For 11 crystals of space group C2/m the table gives mean nearest-neighbour distance, Young's modulus and minimum optical phonon frequency. The numbers were calculated with PET-OMat-S, run in UPET.

\begin{tabular}{lrrr}
\hline
crystal & mean nearest-neighbour distance (Å) & Young's modulus (GPa) & min. optical phonon at Γ (cm⁻¹) \\
\hline
Co7Rh & 2.482 & 224.26 & 103.3 \\
Al5Cu4Pt & 2.479 & 159.09 & 89.1 \\
La2AlFeO6 & 2.031 & 201.07 & 86.7 \\
W3Si4Ge2 & 2.624 & 344.65 & 106.8 \\
CrGa8W & 2.638 & 98.80 & 54.8 \\
FeCo2Pt3 & 2.663 & 233.48 & 84.1 \\
FeCo3 & 2.478 & 198.10 & 125.3 \\
ZrTi7N8 & 2.111 & 370.97 & 152.2 \\
NiCu7 & 2.533 & 148.21 & 119.1 \\
NbWSi4 & 2.647 & 348.11 & 167.3 \\
Sc5In2N7 & 2.242 & 288.71 & 108.3 \\
\hline
\end{tabular}

Looking at mean nearest-neighbour distance, the range runs from 2.031 Å for La2AlFeO6 up to 2.663 Å for FeCo2Pt3. There is no clear pattern between minimum optical phonon frequency and mean nearest-neighbour distance across these crystals.